### Calculated volume per atom and density of states near the Fermi level of crystals of space group P-3m1

Calculated values of volume per atom and density of states near the Fermi level are tabulated for 11 crystals of space group P-3m1. The method is LDA and the program VASP 6.6.1.

| crystal | volume per atom (Å³) | DOS within 0.2 eV of the Fermi level (states/eV per atom) |
|---|---|---|
| Co2RuSi6 | 13.05 | 0.342 |
| Ta3SiB2 | 13.23 | 0.363 |
| Al3Pd2 | 15.46 | 0.233 |
| Al2PdSi2 | 16.63 | 0.304 |
| Zn2Al3 | 16.77 | 0.390 |
| LiTiSe2 | 17.14 | 0.548 |
| Al2PdGe2 | 17.38 | 0.332 |
| Ta2Te | 19.29 | 0.829 |
| Al2PdSn2 | 20.47 | 0.419 |
| Ba2TiNbS6 | 21.69 | 0.111 |
| In3Au2 | 21.95 | 0.358 |

Across this table, the volume per atom gives no clear guide to the density of states near the Fermi level.